Table: longitudinal speed of sound, volume per atom and transverse speed of sound, crystals with the cubic perovskite structure

The table lists longitudinal speed of sound, volume per atom and transverse speed of sound for 9 crystals with the cubic perovskite structure, all calculated with LDA in SIESTA 5.4.2.

\begin{tabular}{lrrr}
\hline
crystal & longitudinal speed of sound (km/s) & volume per atom (Å³) & transverse speed of sound (km/s) \\
\hline
SrGeO3 & 7.701 & 10.92 & 4.71 \\
MgAgF3 & 5.723 & 11.28 & 3.00 \\
LiTaO3 & 7.539 & 11.83 & 4.16 \\
NaTaO3 & 7.442 & 11.99 & 4.20 \\
KTaO3 & 7.507 & 12.31 & 4.39 \\
CaNbO3 & 7.863 & 12.38 & 3.80 \\
ZnTlF3 & 4.262 & 13.24 & 2.14 \\
RbAgF3 & 4.662 & 15.58 & 2.15 \\
CsCdCl3 & 3.954 & 27.12 & 2.09 \\
\hline
\end{tabular}

Range of volume per atom: from 10.92 Å³ for SrGeO3 up to 27.12 Å³ for CsCdCl3. Most crystals with a larger volume per atom have a lower transverse speed of sound, but the trend is not strict. KTaO3 goes against this: its volume per atom is larger than that of MgAgF3 (12.31 Å³ against 11.28 Å³), yet its transverse speed of sound of 4.39 km/s is higher than the 3.00 km/s of MgAgF3. Mean volume per atom: 11.89 Å³ for the 5 crystals that contain oxygen, 16.80 Å³ for the rest. In the series LiTaO3 11.83 Å³, NaTaO3 11.99 Å³, KTaO3 12.31 Å³, where a single element is exchanged down its group, each step increases the volume per atom.